Below you find the density of states near the Fermi level, maximum atomic spin moment and degree of spin polarisation near the Fermi level for 12 crystals of three elements. The numbers are calculated values. We used WC in PySCF. The geometry of each crystal was relaxed earlier, using PBEsol. Unlike the other columns, the mean atomic mass depends only on the formula.

| crystal | structure | DOS within 0.2 eV of the Fermi level (states/eV per atom) | max. spin moment of an atom (μB) | degree of spin polarisation (%) | mean atomic mass (u) |
|---|---|---|---|---|---|
| PrCdHg2 | Heusler | 3.99 | 2.5 | 92.0 | 164 |
| PrTl2Cd | Heusler | 3.94 | 2.6 | 90.7 | 166 |
| PrCdAu2 | Heusler | 3.40 | 2.4 | 84.1 | 162 |
| NdAgSn | P6_3mc | 1.95 | 3.7 | 61.1 | 124 |
| SmCuSn | P6_3mc | 1.85 | 5.7 | 59.3 | 111 |
| NdAuSn | P6_3mc | 1.83 | 3.6 | 63.7 | 153 |
| KSmO2 | P6_3/mmc | 1.09 | 5.3 | 99.8 | 55 |
| Fe2CoNi | Pmmm | 0.94 | 2.7 | 60.0 | 57 |
| VCrBi2 | P-3m1 | 0.79 | 3.5 | 63.5 | 130 |
| KPrH2 | P-3m1 | 0.61 | 2.6 | 29.5 | 46 |
| LiGdAg2 | P4/mmm | 0.56 | 7.5 | 15.6 | 95 |
| GdRu2Ge2 | I4/mmm | 0.54 | 7.2 | 2.7 | 101 |

Compare the degree of spin polarisation near the Fermi level with the density of states near the Fermi level. On the whole, a higher degree of spin polarisation near the Fermi level comes with a higher density of states near the Fermi level. The tendency does not always hold. For KSmO2 the degree of spin polarisation near the Fermi level is 99.8 %, for PrCdAu2 it is 84.1 %. The density of states near the Fermi level of KSmO2 is 1.09 states/eV per atom, which is lower than the 3.40 states/eV per atom of PrCdAu2. VCrBi2 against SmCuSn breaks the tendency too. The degree of spin polarisation near the Fermi level is 63.5 % for VCrBi2 and 59.3 % for SmCuSn, so VCrBi2 has the higher degree of spin polarisation near the Fermi level. Even so, VCrBi2 has the lower density of states near the Fermi level, with 0.79 states/eV per atom against 1.85 states/eV per atom. The 3 crystals that contain cadmium have a mean degree of spin polarisation near the Fermi level of 88.9 %. For the others the mean is 50.6 %. Of all crystals here, KSmO2 has the highest degree of spin polarisation near the Fermi level: 99.8 %. GdRu2Ge2 has the lowest degree of spin polarisation near the Fermi level: 2.7 %.